Listed here are 6 films that contain oxygen with their minimum direct gap and electron affinity. These are calculated values, obtained with RPBE in GPAW, not measurements. All structures were first relaxed with LDA. Only then were the listed properties calculated, with a different method.

\begin{tabular}{lrrrr}
\hline
crystal & crystal structure & film & minimum direct gap (eV) & electron affinity (eV) \\
\hline
Si2N2O(010) & Cmc2\_1 & 11.0 Å & 3.367 & 3.15 \\
Ta2O5(110) & Cmmm & 3.7 Å & 2.807 & 3.75 \\
AlGa3O6(100) & – & 12 Å, Al at the surface & 2.805 & 3.85 \\
Ga2O3(100) & – & 12 Å, Ga at the surface & 2.473 & 4.49 \\
Ga3InO6(100) & – & 12 Å, In at the surface & 2.374 & 4.22 \\
TiO2(110) & P4\_2/mnm & 12.9 Å & 2.199 & 5.03 \\
\hline
\end{tabular}

Among these crystals the minimum direct gap is largest for Si2N2O(010) and smallest for TiO2(110), with values of 3.367 eV and 2.199 eV. As a rule, crystals with a larger electron affinity have a smaller minimum direct gap, though the tendency is not strict. One exception is Ga2O3(100). Its electron affinity is larger than that of Ga3InO6(100) (4.49 eV against 4.22 eV), yet its minimum direct gap is larger (2.473 eV against 2.374 eV).